## Results for crystals that contain sulfur: transverse speed of sound and volume per atom

For 16 crystals that contain sulfur, the transverse speed of sound and volume per atom were calculated with PET-OMat-S in UPET. The results are given below.

| crystal | structure | transverse speed of sound (km/s) | volume per atom (Å³) |
|---|---|---|---|
| LiInS2 | I-42d | 2.3 | 23.330 |
| TiSnS4 | P-4m2 | 2.6 | 22.323 |
| Zn7CdTe4Se2S2 | Pm | 2.1 | 26.430 |
| Hg3SeS2 | I-4m2 | 1.5 | 28.224 |
| In2CS | P3m1 | 2.5 | 21.449 |
| CdPbSeS | P4/mmm | 2.0 | 25.608 |
| NaBiSeS | R3m | 2.0 | 25.995 |
| MnCdCu4Sn2S8 | Amm2 | 2.3 | 21.133 |
| Cd6TeSeS4 | P3m1 | 1.8 | 28.337 |
| InCuSeS | C2 | 2.0 | 23.590 |
| Co2SbAsS2 | P2_1 | 3.4 | 15.593 |
| Hg5SeS4 | I-4m2 | 1.5 | 27.726 |
| LiTiS2 | R-3m | 3.6 | 16.061 |
| ScCuTeS | Pmm2 | 2.1 | 22.183 |
| Zn6Te3Se2S | P3m1 | 2.1 | 25.994 |
| ZnCd4Te3S2 | R3m | 1.7 | 30.714 |

In general, a larger volume per atom goes with a lower transverse speed of sound in this table. Compare Zn7CdTe4Se2S2 and CdPbSeS: the volume per atom is 26.430 Å³ for Zn7CdTe4Se2S2 and 25.608 Å³ for CdPbSeS, so Zn7CdTe4Se2S2 has the larger volume per atom. Its transverse speed of sound is nevertheless higher, at 2.1 km/s against 2.0 km/s.